**Summary of calculated maximum shift of a host atom, defect formation energy and outward shift of the neighbours in point defects in crystals that contain aluminium**

For 11 point defects in crystals that contain aluminium, the table gives the maximum shift of a host atom, defect formation energy and outward shift of the neighbours. These are calculated values, obtained with PET-OMat-S in UPET.

| crystal | crystal structure | defect | max. shift of a host atom (Å) | defect formation energy (eV) | mean outward shift of neighbours (Å) |
|---|---|---|---|---|---|
| Al3Ga2In3N8 | P3m1 | Al-on-Ga antisite (site 2 of 2), cell of 48 atoms | 0.06 | -1.79 | -0.06 |
| NbAlCo2 | P4/mmm | Al-on-Nb antisite, cell of 32 atoms | 0.05 | -0.33 | -0.03 |
| Al2Cu | CdI2 type | Cu vacancy, cell of 26 atoms | 0.06 | 0.55 | -0.01 |
| AlAgTe2 | R-3m | Te-on-Ag antisite, cell of 28 atoms | 0.09 | 0.73 | 0.08 |
| AlIn2Sb2As | P3m1 | As-on-In antisite (next to 1 As and 3 Sb), +2% biaxial strain in the (0001) plane, cell of 24 atoms | 0.08 | 1.07 | -0.02 |
| Sc2AlGaO6 | R3 | Al-on-Sc antisite (site 1 of 2), cell of 40 atoms | 0.16 | 1.62 | -0.12 |
| AlGa2SbAs2 | Imm2 | Al vacancy, cell of 29 atoms | 0.50 | 2.27 | -0.32 |
| La2MgZn3Al4 | P-4m2 | Mg-on-La antisite, cell of 30 atoms | 0.07 | 2.51 | -0.01 |
| GaAlN2 | P-4m2 | N vacancy, cell of 31 atoms | 0.08 | 3.47 | -0.02 |
| Al2Pt | antifluorite | Pt vacancy, cell of 47 atoms | 0.04 | 3.61 | -0.03 |
| AlGaO3 | R3c | Al vacancy, cell of 39 atoms | 0.27 | 11.71 | 0.18 |

The outward shift of the neighbours is largest for the Al vacancy in AlGaO3, with 0.18 Å, and smallest for the Al vacancy in AlGa2SbAs2, with -0.32 Å. Across the table, the defect formation energy does not follow the outward shift of the neighbours in any obvious way. All defects here are neutral. Their energies refer to atoms exchanged with the pure elements.